### Crystals of space group C2/m that contain chlorine: static permittivity, formation energy and mean nearest-neighbour distance

Here 10 crystals of space group C2/m that contain chlorine appear with their static permittivity, formation energy and mean nearest-neighbour distance, each computed with PBE+D3(BJ) using the unnamed plane-wave code.

| crystal | static relative permittivity | formation energy (eV/atom) | mean nearest-neighbour distance (Å) |
|---|---|---|---|
| CaMg3Cl8 | 5.6 | −2.13 | 2.533 |
| YCl3 | 5.7 | −2.44 | 2.643 |
| CaMgCl4 | 5.7 | −2.26 | 2.552 |
| ZnCdCl4 | 8.7 | −1.19 | 2.511 |
| AlCl3 | 5.6 | −1.66 | 2.331 |
| MgZnCl4 | 7.3 | −1.60 | 2.480 |
| CdHgCl4 | 8.3 | −0.95 | 2.662 |
| Ca3MgCl8 | 5.5 | −2.40 | 2.611 |
| MgCdCl4 | 6.4 | −1.60 | 2.542 |
| LuCl3 | 5.7 | −2.37 | 2.594 |

- In most pairs of crystals, the one with the higher formation energy also has the higher static permittivity.
- CaMg3Cl8 and YCl3 go against this tendency: CaMg3Cl8 has the higher formation energy (−2.13 eV/atom against −2.44 eV/atom), yet its static permittivity is lower (5.6 against 5.7).
- The static permittivity ranges from 5.5 for Ca3MgCl8 to 8.7 for ZnCdCl4.
- Of the crystals, 3 contain cadmium. Their mean static permittivity is 7.8, compared with 5.9 for the rest.